**Computed electron affinity, ionisation energy and band gap of films that contain oxygen**

This table lists electron affinity, ionisation energy and band gap for 8 films that contain oxygen. All values were calculated with TM in VASP. The crystal structures were relaxed with HSE06 before these calculations.

```
crystal          crystal structure    film  electron affinity (eV)  ionisation energy (eV)  band gap (eV)
ScZrTaO6(100)               P4_2nm   4.8 Å                   3.694                   7.680          3.985
SrTa2O6(11-20)               P-31m  10.6 Å                   3.301                   7.551          4.249
ZnSiO3(11-20)                  R-3   9.5 Å                   4.084                   7.124          3.040
GaBiTeO6(11-20)               P312  10.4 Å                   4.571                   6.984          2.413
NbGaO4(001)                   P2/c  12.4 Å                   3.991                   6.846          2.855
Ga2O3(010)                    Pbcn   5.0 Å                   5.090                   6.522          1.432
HfO2(110)                   P2_1/c   7.2 Å                   2.831                   6.071          3.241
CaSnO3(10-11)                  R-3   9.1 Å                   2.850                   5.027          2.176
```

The band gap ranges from 1.432 eV for Ga2O3(010) to 4.249 eV for SrTa2O6(11-20). Where the ionisation energy is higher, the band gap is usually larger too. Compare GaBiTeO6(11-20) with HfO2(110). The ionisation energy of GaBiTeO6(11-20), 6.984 eV, is higher than the 6.071 eV of HfO2(110). The band gap of GaBiTeO6(11-20), 2.413 eV, is smaller than the 3.241 eV of HfO2(110). This goes against the tendency. The mean band gap is 2.233 eV for the 3 crystals that contain gallium. For the remaining crystals it is 3.338 eV.